# Computed band gaps of crystals of space group Cm

For 15 crystals of space group Cm I ran PBE calculations in GPAW. The table gives the resulting band gaps. All structures had been relaxed with LDA first. The mean atomic mass column comes straight from the formula. With PBE, calculated band gaps usually come out smaller than measured. Whether each of these crystals can be made is open. Calculations of this kind do not answer it, and some crystals are purely theoretical.

```
crystal       band gap (eV)  mean atomic mass (u)
AlIn5Sb5P             0.000                   103
AlGa3Sb4              0.273                    90
Zn5CdTe3Se3           0.854                    88
Ge2Sb2Se5             0.000                    87
Cs2TiI2BrCl3          0.638                    84
AlIn4Sb2P3            0.000                    82
Ga2SbP                0.000                    73
AlIn4As2P3            0.614                    73
Ga3AlAs4              0.858                    67
GaAl3As4              1.180                    56
ScInN2                1.517                    47
AlGa3P4               1.516                    45
Al2GaInS6             2.322                    43
ScGaN2                2.144                    36
ScAlN2                1.327                    25
```

In the series ScAlN2 1.327 eV, ScGaN2 2.144 eV, ScInN2 1.517 eV, one element steps down its group, but the band gap does not move in one direction. The mean atomic mass and the band gap tend to move in opposite directions here. Compare Zn5CdTe3Se3 and Ga2SbP. The mean atomic mass of Zn5CdTe3Se3 is higher (88 u against 73 u), but its band gap, 0.854 eV, is larger than that of Ga2SbP, 0.000 eV. Crystals that contain antimony (5 of them) show a mean band gap of 0.055 eV. The others show 1.297 eV.